# Calculated band gaps of crystals of space group Pm that contain antimony

For 10 crystals of space group Pm that contain antimony, the band gaps were calculated with LDA using SIESTA. The results are collected in the following table. All calculations start from geometries relaxed with PBEsol. The mean atomic mass listed in the table is not a calculated result. It follows directly from the chemical formula.

| crystal | band gap (eV) | mean atomic mass (u) |
|---|---|---|
| Si2Ge3SnSb8 | 0.000 | 97.63 |
| GaInSbAs | 0.000 | 95.31 |
| Ga6In6SbAs2P9 | 0.308 | 69.07 |
| Al2Ga2SbAsP2 | 0.256 | 56.51 |
| AlBSbAs | 0.000 | 58.62 |
| Al5GaSb6 | 0.822 | 77.93 |
| Al2In2SbAsP2 | 0.364 | 67.78 |
| AlGa3InSb5 | 0.000 | 95.98 |
| Ga6SbAsP4 | 0.395 | 61.58 |
| Al2Ga2SbN3 | 0.000 | 44.65 |

The table does not suggest any clear connection between the mean atomic mass and the band gap.